Below are 6 crystals that contain tin with their elastic constant C11, formation energy and Drude plasma energy, all computed with PBEsol using VASP 6.6.1.

```
crystal	structure	C11 (GPa)	formation energy (eV/atom)	Drude plasma energy (eV)
Y3Mg2Sn	P-3m1	111.14	-0.38	2.49
AuPdSnSb	P3m1	137.35	-0.34	6.46
IrSn2	fluorite	183.81	-0.32	5.98
GaAuPdSn	P3m1	113.80	-0.35	7.19
YTiSn	P4/nmm	110.87	-0.59	2.43
YSn3	Cu3Au type	80.44	-0.52	7.51
```

In this table, a higher elastic constant C11 usually comes with a higher formation energy. An exception: YTiSn has a higher elastic constant C11 than YSn3 (110.87 GPa against 80.44 GPa), yet its formation energy is lower (−0.59 eV/atom against −0.52 eV/atom). If the table is split, the 3 crystals that contain yttrium come to a mean elastic constant C11 of 100.82 GPa, the rest to 144.99 GPa.